BLYP calculations in VASP give the band gaps of the 9 crystals that contain oxygen listed here. Before these calculations, all structures had been relaxed with LDA. Mean atomic masses are taken from the formulas, not from the calculations. Measured band gaps are usually larger than those from BLYP.

| crystal | band gap (eV) | mean atomic mass (u) |
|---|---|---|
| SrAu2SnO4 (P-3m1) | 0.000 | 83.0 |
| NbSnPb2O6 (P4/mmm) | 0.000 | 72.2 |
| Sr2ZrHfS4O2 (C2/m) | 0.951 | 60.5 |
| Sr2ZrHfS5O (Cm) | 0.636 | 62.1 |
| RuSnPb2O6 (P4/mmm) | 0.000 | 73.0 |
| Ba2TaBiO6 (I4/m) | 2.694 | 76.1 |
| ScAlGaInO6 (R3) | 3.574 | 35.2 |
| Sr2ZrHfO6 (I4/m) | 4.101 | 54.1 |
| ZnAu2SnO4 (P-3m1) | 0.000 | 80.3 |

Averaged over the 4 crystals that contain tin, the band gap is 0.000 eV, against 2.391 eV for the others. A higher mean atomic mass tends to go with a smaller band gap. Exceptions exist. For Ba2TaBiO6, the mean atomic mass is 76.1 u and the band gap 2.694 eV, for NbSnPb2O6 they are 72.2 u and 0.000 eV, so the mean atomic mass of Ba2TaBiO6 is higher while its band gap is larger.